Films with (010) faces compared by work function and surface energy

The table lists the work function and surface energy of 7 films with (010) faces, which we calculate with AM05 in SIESTA.

| crystal | crystal structure | film | work function (eV) | surface energy (J/m²) |
|---|---|---|---|---|
| MgZn3O4(010) | Amm2 | 3.9 Å | 4.92 | 3.0 |
| PtSi(010) | Pnma | 5.5 Å | 4.75 | 1.8 |
| NiSi(010) | Pmmn | 9.8 Å | 4.67 | 2.1 |
| NiCu2Sn(010) | P2_1/m | 6.4 Å | 4.53 | 1.5 |
| Si3Sn2C(010) | Imm2 | 11.8 Å | 4.22 | 1.1 |
| TaNb(010) | Cmme | 4.7 Å | 4.16 | 2.6 |
| VMoH(010) | Cm | 6.3 Å | 3.54 | 3.1 |

The largest work function belongs to MgZn3O4(010), with 4.92 eV. At the other end, the work function of VMoH(010) is smallest, with 3.54 eV. Knowing the surface energy of a crystal here says little about its work function.